Net spin moment per atom and density of states near the Fermi level of films with (100) faces

This page collects calculated values of net spin moment per atom and density of states near the Fermi level for 9 films with (100) faces. All calculations were carried out in VASP 6.6.1 with PBE.

| crystal | crystal structure | film | net moment per atom (μB) | DOS within 0.2 eV of the Fermi level (states/eV per atom) |
|---|---|---|---|---|
| FeCo(100) | Cmmm | 8.5 Å | 2.245 | 1.075 |
| Fe2Co5(100) | C2/m | 3.9 Å | 2.102 | 1.500 |
| CoNiPt(100) | Imm2 | 6.6 Å | 1.039 | 1.206 |
| CaMnBi2(100) | P4/nmm | 9.1 Å | 0.802 | 0.650 |
| YFeAsS(100) | P4/nmm | 8.9 Å | 0.517 | 0.444 |
| FeCoB2(100) | Pmn2_1 | 6.0 Å | 0.314 | 0.640 |
| VWO4(100) | Cmmm | 10.0 Å | 0.284 | 0.420 |
| AlCo(100) | Pmmn | 9.4 Å | 0.209 | 0.983 |
| FeW2B2(100) | Immm | 7.9 Å | 0.130 | 0.567 |

The net spin moment per atom is largest for FeCo(100) and smallest for FeW2B2(100), with values of 2.245 μB and 0.130 μB respectively. There is a general tendency for the density of states near the Fermi level to increase along with the net spin moment per atom, with some departures from it. The trend does not hold for YFeAsS(100) and AlCo(100). Although the net spin moment per atom of YFeAsS(100) is larger (0.517 μB compared with 0.209 μB), its density of states near the Fermi level of 0.444 states/eV per atom is lower than the 0.983 states/eV per atom of AlCo(100).